# Crystals of space group Pmmm compared by volume per atom and density

Here we compare 13 crystals of space group Pmmm. For each one the table gives the volume per atom and density. The values come from PBEsol calculations in VASP.

```
crystal      volume per atom (Å³)  density (g/cm³)
In2Pt10AsP                  15.86             17.1
Ta5NbC6                     10.98             13.5
CrFeNi2                     10.74              8.7
Ti2Ta2Si3Ge                 15.11              8.4
Nb12Al3In                   17.28              7.9
HfAlB4                       9.10              7.6
MnZnTe2                     22.58              6.9
Sn3PbTeSe2S                 27.20              6.7
YSc2BN4                     10.75              4.7
CaCuSeO                     18.15              4.5
Na3In3P2                    30.17              3.3
K3Ag3P2                     36.73              2.8
BaLi10La                    26.00              1.8
```

As a rule, a higher density comes with a smaller volume per atom. The rule is a tendency, not a law. An exception is In2Pt10AsP against HfAlB4: In2Pt10AsP has the higher density of the two (17.1 g/cm³ against 7.6 g/cm³), yet its volume per atom of 15.86 Å³ is larger than that of HfAlB4 (9.10 Å³). The crystal In2Pt10AsP has the larger volume per atom, yet it is the denser one. Its atoms are heavier on average: 163 u against 41 u for HfAlB4. Density is mean atomic mass over volume per atom, so the heavier atoms decide the matter. The mean volume per atom is 27.59 Å³ for the 3 crystals that contain phosphorus and 16.79 Å³ for all others. The volume per atom ranges from 9.10 Å³ for HfAlB4 to 36.73 Å³ for K3Ag3P2.